## Table of maximum atomic spin moment and maximum gap near the Fermi level for point defects in crystals that contain nitrogen

We calculated the maximum atomic spin moment and maximum gap near the Fermi level of 13 point defects in crystals that contain nitrogen with HSEsol in VASP. The results are collected in the table below. All structures had first been relaxed with PBEsol. The properties were then calculated with another method.

```
crystal     crystal structure                                                                 defect  max. spin moment of an atom (μB)  max. gap near the Fermi level (eV)
Sn3N4                   Fd-3m                                             In-doped, cell of 28 atoms                             0.123                                1.05
KLiSnN2                 P-4m2                                             Ga-doped, cell of 30 atoms                             0.163                                1.07
Si5GeN8                    Pm                                                                 10% Al                             0.244                                4.94
Si2GeN4                P2_1/m                                             Al-doped, cell of 28 atoms                             0.268                                4.20
YAl2N3                 Cmc2_1                                                                 25% Zn                             0.298                                2.46
SiGeN2O                  P2_1                                                                12.5% S                             0.318                                2.03
La3Al3N2O6                 Cm                             Al vacancy (3-fold site), cell of 27 atoms                             0.332                                2.46
GaAlN2                   P3m1                                              C-doped, cell of 48 atoms                             0.346                                2.94
ScInPN                    R3m                                            P vacancy, cell of 27 atoms                             0.361                                0.94
GaAl3N4                  C222  Ga vacancy, −2.4% biaxial strain in the (110) plane, cell of 31 atoms                             0.494                                1.56
Sc2GaN3                  P3m1                             Sc vacancy (site 2 of 4), cell of 35 atoms                             0.504                                1.66
Ge3Sn3N8                   Pm                             Sn vacancy (site 1 of 3), cell of 27 atoms                             0.632                                1.27
Si3Ge3N8                   Pm                             Ge vacancy (site 3 of 3), cell of 27 atoms                             0.785                                2.92
```

For these crystals, the maximum atomic spin moment and the maximum gap near the Fermi level are not related in any obvious way. Of all crystals in the table, the Ge vacancy in Si3Ge3N8 has the largest maximum atomic spin moment and In-doped Sn3N4 the smallest.